Band gaps of crystals of space group C2/m

In this section we compare 12 crystals of space group C2/m. With r2SCAN+rVV10 in VASP, we calculate their band gaps, which the table lists. The crystal structures come from an earlier relaxation with PBE+D3(BJ). The formula of each crystal fixes its mean atomic mass, so this column is not a result of the calculations.

```
crystal,band gap (eV),mean atomic mass (u)
TiSn2Se6,0.000,84.3
TaSnSe4,0.000,102.6
AlAuCl4,1.804,61.0
NbSn2Se6,0.000,89.4
HfSnS4,0.193,70.9
GeP,0.450,51.8
GaAuCl4,1.343,68.1
InAuCl4,1.228,75.6
Se,0.000,79.0
Hf2MoS6,0.000,71.7
VCl2,2.310,40.6
Mo2Se3S,0.776,76.8
```

The band gap declines steadily through the series AlAuCl4 1.804 eV, GaAuCl4 1.343 eV, InAuCl4 1.228 eV, in which one element moves down its group. As a rule, the table shows a lower mean atomic mass for crystals whose band gap is larger. Compared with GeP, GaAuCl4 goes against the trend. It has a larger band gap, 1.343 eV instead of 0.450 eV, and still its mean atomic mass of 68.1 u is higher than the 51.8 u of GeP. Taking the 4 crystals that contain chlorine as one group, we obtain a mean band gap of 1.671 eV. The other crystals give 0.177 eV.